# Distance to the site's neighbours, change in volume per atom and maximum gap near the Fermi level of point defects in crystals that contain oxygen

Calculations with PBEsol, performed in the unnamed plane-wave code, provide the distance to the site's neighbours, change in volume per atom and maximum gap near the Fermi level of the 12 point defects in crystals that contain oxygen gathered in the following table.

| crystal | crystal structure | defect | mean distance to neighbours (Å) | change in volume (%) | max. gap near the Fermi level (eV) |
|---|---|---|---|---|---|
| InCuO2 | R-3m | P-doped, cell of 28 atoms | 2.0231 | 4.36 | 0.510 |
| WO3 | P-42_1m | 8.33% F | 1.9274 | -0.02 | 0.785 |
| Ba2HfTiO6 | Pmm2 | 8.33% N | 1.9376 | 0.26 | 1.272 |
| Ta3VO10 | Pm | 2.5% F | 2.0911 | 0.31 | 1.290 |
| La2MgMnO6 | R-3 | Li-doped, cell of 40 atoms | 2.0169 | -1.00 | 1.459 |
| Ga2O3 | C2/m | As-doped, cell of 30 atoms | 1.9539 | 2.33 | 1.599 |
| SrTiO3 | cubic perovskite | H-doped, cell of 40 atoms | 2.0076 | 0.09 | 2.011 |
| MgZnO2 | R-3m | F-doped, cell of 28 atoms | 2.2577 | 3.12 | 2.208 |
| SrO2 | Cmcm | 12.5% Ba | 2.6209 | 2.57 | 2.559 |
| Nb2O5 | C2/c | Sb-doped, cell of 42 atoms | 1.9952 | -0.22 | 2.647 |
| Y2O3 | P-3m1 | 3.7% As | 2.6496 | 4.89 | 2.691 |
| MgAl2O4 | spinel | Ge-doped, cell of 56 atoms | 2.0686 | 1.43 | 3.522 |

A larger change in volume per atom generally goes along with a larger distance to the site's neighbours in this set. An example of an exception is provided by Ba2HfTiO6 with 8.33% N and Li-doped La2MgMnO6. The change in volume per atom is larger for Ba2HfTiO6 with 8.33% N (0.26 %) than for Li-doped La2MgMnO6 (-1.00 %), but the distance to the site's neighbours is smaller for Ba2HfTiO6 with 8.33% N, at 1.9376 Å against 2.0169 Å. Another exception is found in P-doped InCuO2 and Ta3VO10 with 2.5% F. Here P-doped InCuO2 has the larger change in volume per atom, 4.36 % against 0.31 % for Ta3VO10 with 2.5% F, while its distance to the site's neighbours of 2.0231 Å is smaller than that of Ta3VO10 with 2.5% F, which is 2.0911 Å. In terms of distance to the site's neighbours, the table spans from WO3 with 8.33% F, at 1.9274 Å, up to Y2O3 with 3.7% As, at 2.6496 Å.